The minimum direct gaps of 13 crystals of four elements were calculated with PBEsol+U, using SIESTA, and are given in the table. Relaxation of the structures was done earlier, with PBE. Mean atomic mass is taken from the formula alone.

| crystal | mean atomic mass (u) | minimum direct gap (eV) |
|---|---|---|
| NaCaAsO4 (Pnma) | 28.9 | 3.570 |
| ZrHf2TiO8 (P-42m) | 52.0 | 3.584 |
| ZrHf2TiO8 (Amm2) | 52.0 | 3.122 |
| SrCaTi2O6 (I4mm) | 31.9 | 2.308 |
| LiNbZnO4 (P4_322) | 32.7 | 4.106 |
| LiMg6GaO8 (P4/mmm) | 21.9 | 2.780 |
| SrMgTi2O6 (I4mm) | 30.4 | 2.933 |
| NaCdAsO4 (Pnma) | 39.2 | 2.041 |
| LiMg6InO8 (P4/mmm) | 24.7 | 2.498 |
| Li2ZrWO6 (R3) | 38.5 | 3.089 |
| InAgMo2O8 (I-4) | 45.2 | 0.765 |
| ZrHf2GeO8 (Amm2) | 54.1 | 2.346 |
| Li2HfWO6 (R3) | 47.2 | 3.023 |

Here mean atomic mass says little about minimum direct gap. Minimum direct gap is largest for LiNbZnO4 (4.106 eV) and smallest for InAgMo2O8 (0.765 eV).